Each row is one of 7 antimony-doped crystals. The columns give substitution energy and density of states near the Fermi level. Every value was calculated with PBEsol, using VASP 6.6.1.

| crystal | crystal structure | defect | substitution energy (eV) | DOS within 0.4 eV of the Fermi level (states/eV per atom) |
|---|---|---|---|---|
| SiSn | Cm | Sb-doped, cell of 32 atoms | 0.384 | 0.196 |
| MoSiGe | I4mm | Sb-doped, cell of 27 atoms | 1.324 | 0.200 |
| Co2NiSi6 | P-3m1 | Sb-doped, cell of 36 atoms | 1.830 | 0.223 |
| NiSi | Pnma | Sb-doped, cell of 32 atoms | 1.591 | 0.290 |
| PdSi | Pnma | Sb-doped, cell of 32 atoms | 1.083 | 0.291 |
| Hf3Ru3As2P | P-6 | Sb-doped, cell of 27 atoms | 1.165 | 0.481 |
| Ti5Si3 | P6_3/mcm | Sb-doped, cell of 48 atoms | 0.943 | 0.724 |

Knowing the density of states near the Fermi level of a crystal here says little about its substitution energy. Defects are treated as neutral. The reference for exchanged atoms is the pure elements.